**Crystals of 5 elements, mean nearest-neighbour distance and formation energy**

Below are the mean nearest-neighbour distance and formation energy for 15 crystals of 5 elements. I computed every value with SevenNet-0 in SevenNet.

| crystal | structure | mean nearest-neighbour distance (Å) | formation energy (eV/atom) |
|---|---|---|---|
| Sc2BiSbTe4Se2 | Pm | 2.83 | -0.7624 |
| ZnCd2TeSeS | Pmm2 | 2.58 | -0.5828 |
| Al3GaSbAs2P | Pm | 2.46 | -0.4027 |
| K2In2TeSO2 | Pmm2 | 2.41 | -1.0679 |
| Be2Fe2CoNiSi2 | P-4m2 | 2.33 | -0.4986 |
| BaSrHfSnO6 | P4/nmm | 2.25 | -2.8243 |
| BaZrSnPbO6 | P4mm | 2.22 | -2.3399 |
| SrTiSnPbO6 | P4/mmm | 2.17 | -2.2765 |
| BaAl2Pb3Bi2O12 | I4mm | 2.15 | -1.6065 |
| ZrTiSnPbO6 | Pmm2 | 2.03 | -2.3987 |
| ZrHfGeSnO8 | I-4 | 1.95 | -2.5499 |
| ZrHfTiGeO8 | P2 | 1.94 | -2.8702 |
| KSrCO3F | P-6m2 | 1.85 | -2.4683 |
| YScSiGeO7 | P1 | 1.78 | -2.9229 |
| ZrHf2Si4SnO16 | P-4m2 | 1.72 | -2.9194 |

As a rough rule, a higher formation energy comes with a larger mean nearest-neighbour distance in these crystals. BaAl2Pb3Bi2O12 and BaSrHfSnO6 do not fit the trend: formation energy -1.6065 eV/atom against -2.8243 eV/atom, yet mean nearest-neighbour distance 2.15 Å against 2.25 Å, so the mean nearest-neighbour distance of BaAl2Pb3Bi2O12 is smaller. Al3GaSbAs2P and Sc2BiSbTe4Se2 also go against the trend. Al3GaSbAs2P has the higher formation energy of the two (-0.4027 eV/atom against -0.7624 eV/atom), but its mean nearest-neighbour distance is smaller than that of Sc2BiSbTe4Se2 (2.46 Å against 2.83 Å). The mean nearest-neighbour distance of Sc2BiSbTe4Se2, 2.83 Å, is the largest mean nearest-neighbour distance here, while that of ZrHf2Si4SnO16, 1.72 Å, is the smallest mean nearest-neighbour distance.